We compute the electron affinity, ionisation energy, surface energy and band gap of 9 films with (010) faces with PBEsol, using VASP, and collect the results in the table.

```
crystal,crystal structure,film,electron affinity (eV),ionisation energy (eV),surface energy (J/m²),band gap (eV)
NiWO4(010),P2/c,16.9 Å,6.9,7.26,1.21,0.391
Cu2GeS3(010),Cc,16.7 Å,4.6,5.07,0.49,0.424
Ga3InAs4(010),Cm,6.1 Å,4.5,5.29,0.58,0.824
Cs2HfS3(010),P2_1/m,5.8 Å,2.5,4.22,0.31,1.765
TaNbO5(010),Cm,5.8 Å,3.8,6.20,0.72,2.401
NbAlO4(010),Pnc2,6.9 Å,4.8,7.57,1.83,2.810
SiGeO4(010),Pc,14.1 Å,5.0,7.97,1.53,2.924
HfTiO4(010),Pc,9.9 Å,4.3,7.30,1.56,3.025
ZrHfO4(010),Pc,15.7 Å,3.6,7.31,1.51,3.724
```

A higher ionisation energy tends to go with a larger band gap in this set. NiWO4(010) and Cs2HfS3(010) run against this tendency: NiWO4(010) has the higher ionisation energy of the two (7.26 eV against 4.22 eV), yet its band gap, 0.391 eV, is smaller than that of Cs2HfS3(010), 1.765 eV. The tendency also fails for NbAlO4(010) and HfTiO4(010). Here NbAlO4(010) reaches 7.57 eV in ionisation energy against 7.30 eV for HfTiO4(010), so its ionisation energy is higher, yet its band gap is smaller, with 2.810 eV against 3.025 eV. Splitting the table, we find a mean band gap of 2.546 eV for the 6 crystals that contain oxygen and of 1.004 eV for all others. NiWO4(010) and HfTiO4(010) have nearly the same ionisation energy (7.26 eV and 7.30 eV) but clearly different values of the band gap (0.391 eV and 3.025 eV).